### Point defects in crystals that contain carbon compared by gap between filled and empty levels and maximum shift of a host atom

Each row of the table is one of 9 point defects in crystals that contain carbon, and the columns give the gap between filled and empty levels and maximum shift of a host atom. These values were obtained by calculation with PBEsol in VASP.

| crystal | crystal structure | defect | gap between filled and empty levels (eV) | max. shift of a host atom (Å) |
|---|---|---|---|---|
| ScAl3C3 | P6_3/mmc | Al interstitial, cell of 43 atoms | 0.000 | 0.39 |
| Si3C3N8 | Pm | Si-on-C antisite (site 1 of 3), cell of 42 atoms | 2.284 | 0.21 |
| Al4C3 | R-3m | Al interstitial, +1.5% biaxial strain in the (0001) plane, cell of 50 atoms | 0.000 | 0.23 |
| TiSi2C3 | P3m1 | Si vacancy (site 2 of 4), cell of 47 atoms | 0.335 | 0.49 |
| Si7Sn2C | Cm | Si vacancy (site 1 of 7), cell of 29 atoms | 0.000 | 2.28 |
| AlInTeC | R3m | In vacancy, cell of 27 atoms | 0.183 | 0.28 |
| SiC | R3m | C vacancy, +2% biaxial strain in the (111) plane, cell of 53 atoms | 0.000 | 0.18 |
| NiCO3 | R-3c | Ni vacancy, cell of 39 atoms | 0.000 | 0.22 |
| SiC3 | R3m | C-on-Si antisite, −0.75% biaxial strain in the (0001) plane, cell of 28 atoms | 1.489 | 0.20 |

Scanning the maximum shift of a host atom column, you will find the largest value for the Si vacancy in Si7Sn2C, at 2.28 Å, and the smallest for the C vacancy in SiC, at 0.18 Å. If you look for a link between gap between filled and empty levels and maximum shift of a host atom here, you will not find a clear one.